Table of Young's modulus, mean nearest-neighbour distance, longitudinal speed of sound and elastic constant C12 for crystals of three elements

The table lists the Young's modulus, mean nearest-neighbour distance, longitudinal speed of sound and elastic constant C12 of 14 crystals of three elements, calculated with MACE-MPA-0 in MACE 0.3.16.

| crystal | Young's modulus (GPa) | mean nearest-neighbour distance (Å) | longitudinal speed of sound (km/s) | C12 (GPa) |
|---|---|---|---|---|
| TaW2N3 (P-62c) | 438 | 2.18 | 6.40 | 370 |
| CoNiB2 (P4/mmm) | 356 | 2.14 | 8.47 | 275 |
| CuPtMo6 (Pm-3) | 224 | 2.53 | 6.02 | 212 |
| Pt3Ir5Si4 (P3m1) | 169 | 2.43 | 4.25 | 205 |
| HfTi2N3 (P-3m1) | 376 | 2.16 | 7.32 | 150 |
| ZrPtGe (half-Heusler) | 150 | 2.68 | 4.88 | 139 |
| MgWN2 (P6_3/mmc) | 219 | 2.16 | 5.29 | 137 |
| ZrNiGe2 (P4/nmm) | 178 | 2.58 | 5.32 | 85 |
| In4AsP3 (R-3m) | 85 | 2.76 | 4.43 | 52 |
| In2AsP (F-43m) | 64 | 2.61 | 4.32 | 51 |
| Mg4ZnS5 (I4/m) | 115 | 2.58 | 6.63 | 43 |
| In8AsP7 (R3) | 67 | 2.57 | 4.20 | 36 |
| CsTi2P2 (I4/mmm) | 44 | 2.73 | 3.86 | 28 |
| Cs2TiCl6 (Fm-3m) | 11 | 2.68 | 2.09 | 5 |

As a rule, the mean nearest-neighbour distance is smaller where the Young's modulus is higher. The tendency fails for ZrPtGe compared with In8AsP7: Young's modulus 150 GPa against 67 GPa, yet mean nearest-neighbour distance 2.68 Å against 2.57 Å, so its mean nearest-neighbour distance is larger despite its higher Young's modulus. The mean nearest-neighbour distance ranges from 2.14 Å for CoNiB2 to 2.76 Å for In4AsP3.